Crystals of three elements: net spin moment per atom and density of states near the Fermi level

The following table gives the net spin moment per atom and density of states near the Fermi level for 12 crystals of three elements. Every entry is the result of a WC calculation performed with FLEUR. I did not relax the structures with the method used for the properties but beforehand, with PBE.

| crystal | net moment per atom (μB) | DOS within 0.2 eV of the Fermi level (states/eV per atom) |
|---|---|---|
| SrRuO3 (I4/mcm) | 0.362 | 0.483 |
| Fe5Pt2Ru (Cmmm) | 1.603 | 1.390 |
| MnCrSe2 (P4/mmm) | 2.137 | 0.484 |
| Zr2FeB2 (P4/mbm) | 0.055 | 0.376 |
| MnNiP (P-62m) | 0.770 | 0.640 |
| TiAl2Ir (I4/mmm) | 0.330 | 0.808 |
| Ni2CuIr (Pmmm) | 0.124 | 1.463 |
| Zn2CoMo (P4/mmm) | 0.402 | 1.135 |
| Eu3BiP (P-6m2) | 4.197 | 1.280 |
| MnFe4Co3 (Cmm2) | 2.071 | 1.066 |
| MnNi4Ag3 (I4/mmm) | 0.655 | 0.988 |
| TaCrC2 (P4/mmm) | 0.515 | 0.568 |

The net spin moment per atom ranges from 0.055 μB for Zr2FeB2 to 4.197 μB for Eu3BiP. I have looked for a pattern linking density of states near the Fermi level and net spin moment per atom in these data and found none that is clear. SrRuO3 and MnCrSe2 have nearly the same density of states near the Fermi level, 0.483 states/eV per atom and 0.484 states/eV per atom, but clearly different net spin moments per atom: 0.362 μB and 2.137 μB.